# Calculated density of states near the Fermi level and work function of films with (0001) faces that contain tin

For 7 films with (0001) faces that contain tin, we calculated density of states near the Fermi level and work function with vdW-DF-C09 in SIESTA 5.4.2. The results are in the table. Geometries were taken from an earlier relaxation with PBEsol.

```
crystal          crystal structure                     film  DOS within 0.2 eV of the Fermi level (states/eV per atom)  work function (eV)
Hf5Sn6Sb4(0001)                  –  13 Å, Sb at the surface                                                       0.69                 4.2
Mn3Sn(0001)               P6_3/mmc                    4.2 Å                                                       1.40                 4.4
Mn3Ni3Sn2(0001)                  –   8 Å, Ni at the surface                                                       0.88                 4.5
HfSn2(0001)                      –  13 Å, Sn at the surface                                                       0.56                 3.9
Hf5In4Sn6(0001)                  –  13 Å, In at the surface                                                       0.62                 3.7
Hf5Sn6Pb4(0001)                  –  13 Å, Pb at the surface                                                       0.67                 3.9
Mn3Fe3Sn2(0001)                  –   8 Å, Fe at the surface                                                       0.99                 4.6
```

The density of states near the Fermi level is highest for Mn3Sn(0001), with 1.40 states/eV per atom, and lowest for HfSn2(0001), with 0.56 states/eV per atom. A higher density of states near the Fermi level tends to go with a larger work function. The trend fails for Mn3Sn(0001) and Mn3Ni3Sn2(0001). Mn3Sn(0001) has the higher density of states near the Fermi level of the two, 1.40 states/eV per atom against 0.88 states/eV per atom. Still, its work function is smaller, at 4.4 eV against 4.5 eV. Crystals that contain manganese (3 of them) average 1.09 states/eV per atom in density of states near the Fermi level, the rest 0.64 states/eV per atom.